**Results for crystals that contain ruthenium: density of states near the Fermi level and maximum atomic spin moment**

For 14 crystals that contain ruthenium, the density of states near the Fermi level and maximum atomic spin moment were computed at the WC level in Quantum ESPRESSO 7.5 and are listed here. Before these calculations, all structures had already been relaxed with PBEsol. The mean atomic mass in the table was taken from the formula, not calculated.

```
crystal,structure,mean atomic mass (u),DOS within 0.2 eV of the Fermi level (states/eV per atom),max. spin moment of an atom (μB)
AlRuBi2O6,R-3,64.20,0.427,0.6
La2AlRuO6,I4/m,50.19,0.429,0.5
LaFe2RuO6,R3,44.77,0.486,3.4
Fe2RuBiO6,R3,51.77,0.513,3.4
SrCaRu2O6,I-42m,42.58,0.574,0.8
CoRu3Si3Ge,Pm,64.88,0.580,0.4
CoRu3Si2Ge2,Pm,70.45,0.668,0.5
V2RuBiO6,R3,50.79,0.900,1.0
CoCuPtRu,P4mm,104.66,0.904,0.7
CoPtIrRu,P4mm,136.83,1.123,1.5
Co2NiRu,P-6m2,69.41,1.160,1.4
CoPtRhRu,P4mm,114.50,1.187,1.5
CoNiPtRu,P4mm,103.44,1.232,1.2
Co2NiRu,P4/mmm,69.41,1.381,1.3
```

Of the crystals in the table, Co2NiRu (P4/mmm) had the highest density of states near the Fermi level (1.381 states/eV per atom) and AlRuBi2O6 the lowest density of states near the Fermi level (0.427 states/eV per atom). As a tendency, a higher mean atomic mass went with a higher density of states near the Fermi level in this table. Comparing AlRuBi2O6 with SrCaRu2O6 gave an exception. AlRuBi2O6 had a higher mean atomic mass, 64.20 u against 42.58 u, and still a density of states near the Fermi level that was lower, 0.427 states/eV per atom against 0.574 states/eV per atom. The mean density of states near the Fermi level was 1.258 states/eV per atom among the 3 crystals that contain nickel and 0.708 states/eV per atom among the rest.